Below are the formation energy, density and band gap of 10 crystals of four elements. All values were calculated with AM05 in Quantum ESPRESSO.

```
crystal     structure  formation energy (eV/atom)  density (g/cm³)  band gap (eV)
Sc2SiGeO7          Cm                     −2.8381             3.80           4.49
BaCaLi2As2      P-3m1                     −0.9933             4.08           0.50
BaCaLi2Sb2      P-3m1                     −0.9410             4.41           0.23
Ca2AuBrO2        R-3m                     −2.0221             5.46           2.89
MgHgTeSe          R3m                     −0.5932             5.79           0.25
TiNbSi2Ge2       F222                     −0.5877             6.41           0.00
ZnHgTeSe          R3m                     −0.2894             6.85           0.00
LiScRhSb        F-43m                     −0.8639             7.14           0.96
ZrHf2C2N         P3m1                     −1.3100            11.10           0.00
HfTa2CN2         P3m1                     −1.1083            14.67           0.00
```

On the whole, the density fell as the band gap rose, though not in every case. This did not hold for LiScRhSb and BaCaLi2Sb2. LiScRhSb had a larger band gap (0.96 eV, against 0.23 eV for BaCaLi2Sb2), and yet its density was higher: 7.14 g/cm³ against 4.41 g/cm³.